# Table of static permittivity and formation energy for crystals that contain lanthanum

The table lists the static permittivity and formation energy of 7 crystals that contain lanthanum, calculated with PBE in Quantum ESPRESSO. The mean atomic mass given for each crystal follows from its formula alone.

```
crystal,mean atomic mass (u),static relative permittivity,formation energy (eV/atom)
LaCl3 (P6_3/m),61,10.0,-2.4731
LaCuSO (P4/nmm),63,24.3,-2.0429
LaAlO3 (cubic perovskite),43,41.7,-3.2739
LaCuSeO (P4/nmm),74,22.8,-2.0038
LaYO3 (P3m1),55,24.3,-3.4213
LaAlO3 (I4/mcm),43,29.7,-3.2740
LaLuO3 (P3m1),72,23.3,-3.4453
```

In terms of static permittivity, LaAlO3 (cubic perovskite) comes top with 41.7 and LaCl3 bottom with 10.0. On the whole, the static permittivity tends to be lower where the mean atomic mass is higher. The tendency does not hold for LaLuO3 and LaCl3. Although LaLuO3 has a higher mean atomic mass (72 u, against 61 u for LaCl3), its static permittivity of 23.3 is higher than the 10.0 of LaCl3.